Mean nearest-neighbour distance, surface energy and density of states near the Fermi level across films with (111) faces

Each row is one of 13 films with (111) faces, with its mean nearest-neighbour distance, surface energy and density of states near the Fermi level as calculated with r2SCAN in the unnamed code.

| crystal | crystal structure | film | mean nearest-neighbour distance (Å) | surface energy (J/m²) | DOS within 0.2 eV of the Fermi level (states/eV per atom) |
|---|---|---|---|---|---|
| YSn3(111) | Cu3Au type | 8.1 Å | 3.1736 | 0.442 | 0.425 |
| TiPt3(111) | Cu3Au type | 9.0 Å | 2.6267 | 1.875 | 0.481 |
| TiGa3(111) | Cu3Au type | 6.8 Å | 2.7281 | 0.675 | 0.523 |
| Sn(111) | fcc | 11.2 Å | 3.2733 | 0.282 | 0.523 |
| Co(111) | fcc | 4.1 Å | 2.3609 | 2.312 | 0.578 |
| Mo(111) | bcc | 8.1 Å | 2.5680 | 3.288 | 0.682 |
| ThTl3(111) | Cu3Au type | 8.2 Å | 3.2777 | 0.763 | 0.828 |
| InPt3(111) | Cu3Au type | 9.2 Å | 2.7893 | 1.442 | 0.855 |
| VIr3(111) | Cu3Au type | 8.8 Å | 2.5442 | 2.728 | 0.914 |
| Mg2Sc6O(111) | Fm-3m | 15.6 Å | 2.4367 | 1.263 | 0.951 |
| NbCd3(111) | Cu3Au type | 4.9 Å | 2.8299 | 1.177 | 0.998 |
| Th3Y(111) | Cu3Au type | 11.5 Å | 3.4627 | 1.004 | 1.240 |
| Pd(111) | fcc | 20.5 Å | 2.7613 | 1.468 | 2.060 |

Most of the time, the crystal with the higher surface energy is the one with the smaller mean nearest-neighbour distance. Take TiPt3(111) and Mg2Sc6O(111), though. The surface energy of TiPt3(111) is higher, 1.875 J/m² to 1.263 J/m², but its mean nearest-neighbour distance, at 2.6267 Å, is larger than the 2.4367 Å of Mg2Sc6O(111). Nothing in the table has a mean nearest-neighbour distance above that of Th3Y(111), 3.4627 Å, or below that of Co(111), 2.3609 Å.